Results for single layers that contain fluorine: band gap and mean nearest-neighbour distance

Each of the 8 single layers that contain fluorine in the table was calculated with PBE in CP2K, and the rows give the resulting band gap and mean nearest-neighbour distance.

| crystal | band gap (eV) | mean nearest-neighbour distance (Å) |
|---|---|---|
| BaIF | 4.56 | 3.02 |
| SrIF | 4.53 | 2.85 |
| BaSrI2F2 | 4.39 | 2.89 |
| CdF2 | 3.83 | 2.29 |
| PbF2 | 3.45 | 2.51 |
| Hf2BrN2F | 2.52 | 2.29 |
| ZrF2 | 1.61 | 2.27 |
| Zr3Cl2F4 | 1.32 | 2.35 |

- In most pairs of crystals, the one with the larger mean nearest-neighbour distance also has the larger band gap.
- The mean nearest-neighbour distance of Zr3Cl2F4 is larger than that of CdF2, 2.35 Å compared with 2.29 Å, and still its band gap is smaller: 1.32 eV for Zr3Cl2F4, 3.83 eV for CdF2.
- For the 3 crystals that contain iodine, the band gap averages 4.49 eV. The others average 2.55 eV.